Here is what I got for 10 crystals that contain hafnium. The table lists their band gap and effective electron mass, all calculated with r2SCAN in VASP. Before these calculations, the geometries had already been relaxed with PBE.

```
crystal,structure,band gap (eV),electron mass (mₑ)
Zr2HfTiSe8,P-4m2,0.365,0.2
HfSi4Ge6Sn,C222,0.393,0.2
Sr3HfTi2O9,P4/mmm,2.140,0.7
HfSnPb2O6,P4/mmm,2.803,0.3
HfSiGeSnO8,Cm,2.835,0.4
HfIn2GeO7,Cm,2.956,0.4
ZrHfGe2O8,Cm,3.329,0.6
KHf2BiO6,Pmm2,3.594,1.2
ZrHfSiGeO8,I-4,4.607,1.8
HfZnF6,Fm-3m,6.904,0.6
```

I get the largest band gap for HfZnF6, 6.904 eV, and the smallest band gap for Zr2HfTiSe8, 0.365 eV. As a rough trend, the entries with a larger band gap also have a larger effective electron mass. I'd point to HfIn2GeO7 and Sr3HfTi2O9 as one exception. The band gap is 2.956 eV for HfIn2GeO7 and 2.140 eV for Sr3HfTi2O9, while the effective electron mass is 0.4 mₑ for HfIn2GeO7 and 0.7 mₑ for Sr3HfTi2O9, so the effective electron mass of HfIn2GeO7 is smaller despite its larger band gap.